**Computed band gaps of crystals of space group Fm-3m that contain oxygen**

Using VASP and G0W0@PBE, we determined the band gaps of 10 crystals of space group Fm-3m that contain oxygen. The table summarizes these results. The crystal structures had been relaxed with PBE before these calculations. The mean atomic mass in the table was obtained directly from the formula and not from the calculations.

\begin{tabular}{lrr}
\hline
crystal & band gap (eV) & mean atomic mass (u) \\
\hline
Rb2TaNbO6 & 2.489 & 54.1 \\
Li2TaNbO6 & 2.901 & 38.4 \\
Ba2LaNbO6 & 4.349 & 60.2 \\
ZrTiGe2O6 & 1.697 & 38.0 \\
Sr2CaMoO6 & 3.444 & 40.7 \\
Ba2YNbO6 & 4.386 & 55.2 \\
TiSnPb2O6 & 3.787 & 67.7 \\
BaSrTi2O6 & 3.162 & 41.7 \\
Ba2YTaO6 & 4.803 & 64.1 \\
Ba2ZrSnO6 & 5.375 & 58.1 \\
\hline
\end{tabular}

The calculations placed Ba2ZrSnO6 at the top of the range in band gap, with 5.375 eV, and ZrTiGe2O6 at the bottom, with 1.697 eV. The data showed a general tendency for the mean atomic mass to be higher where the band gap was larger. One deviation concerned Ba2ZrSnO6 and TiSnPb2O6. Although Ba2ZrSnO6 had the larger band gap, with 5.375 eV against 3.787 eV, its mean atomic mass (58.1 u) was lower than that of TiSnPb2O6 (67.7 u). Averaged over the 5 crystals that contain barium, the band gap was 4.415 eV. The remaining crystals averaged 2.864 eV.